A table of minimum direct gap and formation energy for crystals of space group P-6m2

We calculated the minimum direct gap and formation energy of 8 crystals of space group P-6m2 with PBE, using VASP, and collected the results in the table. Mean atomic masses were taken from the formulas, not from the calculations.

| crystal | minimum direct gap (eV) | formation energy (eV/atom) | mean atomic mass (u) |
|---|---|---|---|
| Ga3InN4 | 0.746 | -0.025 | 47.5 |
| K6BiSb | 0.194 | -0.395 | 70.7 |
| Ag3BrCl2 | 0.724 | -0.397 | 79.1 |
| Y2Te2Se | 1.406 | -1.381 | 102.4 |
| AlGaAg2O4 | 1.902 | -1.600 | 47.1 |
| CsBa2AsBr2 | 1.014 | -1.629 | 107.0 |
| Sc5AlN6 | 1.478 | -1.666 | 28.0 |
| Cs3Br2F | 4.237 | -2.051 | 96.3 |

Among these crystals, Cs3Br2F has the lowest formation energy (-2.051 eV/atom) and Ga3InN4 the highest (-0.025 eV/atom). As a rule, the larger the minimum direct gap, the lower the formation energy, though not without exceptions. K6BiSb and Ga3InN4 break the rule: Ga3InN4 has a larger minimum direct gap (0.746 eV against 0.194 eV) and still a higher formation energy (-0.025 eV/atom against -0.395 eV/atom).